# Exercise: formation energy, density and mean nearest-neighbour distance for a set of crystals of four elements

The table below lists the formation energy, density and mean nearest-neighbour distance of 18 crystals of four elements, all calculated with PBEsol in Quantum ESPRESSO.

<table>
<tr><th>crystal</th><th>structure</th><th>formation energy (eV/atom)</th><th>density (g/cm³)</th><th>mean nearest-neighbour distance (Å)</th></tr>
<tr><td>BaHfGa2O6</td><td>I-42m</td><td>−2.421</td><td>8.0</td><td>2.0656</td></tr>
<tr><td>Na2PClO8</td><td>P3</td><td>−1.045</td><td>1.3</td><td>1.6156</td></tr>
<tr><td>MgZnSiO4</td><td>I2_12_12_1</td><td>−2.469</td><td>3.8</td><td>1.7371</td></tr>
<tr><td>NaV2HO6</td><td>R3</td><td>−1.999</td><td>3.4</td><td>1.6899</td></tr>
<tr><td>Si3Ge4Pb2C</td><td>R3m</td><td>0.487</td><td>5.9</td><td>2.3281</td></tr>
<tr><td>InCuW2O8</td><td>P2</td><td>−1.845</td><td>8.1</td><td>1.8995</td></tr>
<tr><td>Al3InAsP3</td><td>Pmm2</td><td>−0.441</td><td>3.4</td><td>2.4069</td></tr>
<tr><td>Zr6HfTiN8</td><td>P2/m</td><td>−1.953</td><td>8.0</td><td>2.2349</td></tr>
<tr><td>NaLiGa2Te4</td><td>P-42c</td><td>−0.515</td><td>4.5</td><td>2.6883</td></tr>
<tr><td>LiNb2AgO6</td><td>R3</td><td>−2.247</td><td>5.8</td><td>1.9590</td></tr>
<tr><td>HfVAl2Sb2</td><td>F222</td><td>−0.177</td><td>7.9</td><td>2.7608</td></tr>
<tr><td>Y3Sc3FeSb2</td><td>Amm2</td><td>−0.620</td><td>5.5</td><td>2.8493</td></tr>
<tr><td>SrRu2PbO6</td><td>Amm2</td><td>−1.453</td><td>8.2</td><td>2.0882</td></tr>
<tr><td>Ca6GeSnO2</td><td>P4/mmm</td><td>−1.672</td><td>3.7</td><td>2.5538</td></tr>
<tr><td>Sr2TaInO6</td><td>I4/m</td><td>−2.781</td><td>7.1</td><td>2.1155</td></tr>
<tr><td>Hf3W2MoN6</td><td>P-62m</td><td>−1.016</td><td>14.1</td><td>2.1669</td></tr>
<tr><td>SrTi2PbO6</td><td>Amm2</td><td>−2.839</td><td>6.7</td><td>2.0245</td></tr>
<tr><td>MnFeNi2P2</td><td>Pmn2_1</td><td>−0.591</td><td>7.5</td><td>2.1917</td></tr>
</table>

Of all the crystals listed, Hf3W2MoN6 has the highest density (14.1 g/cm³) and Na2PClO8 the lowest (1.3 g/cm³). No clear tendency links the mean nearest-neighbour distances to the densities of these crystals. Of the crystals listed, 4 contain hafnium. Their mean density is 9.5 g/cm³, against 5.3 g/cm³ for the others.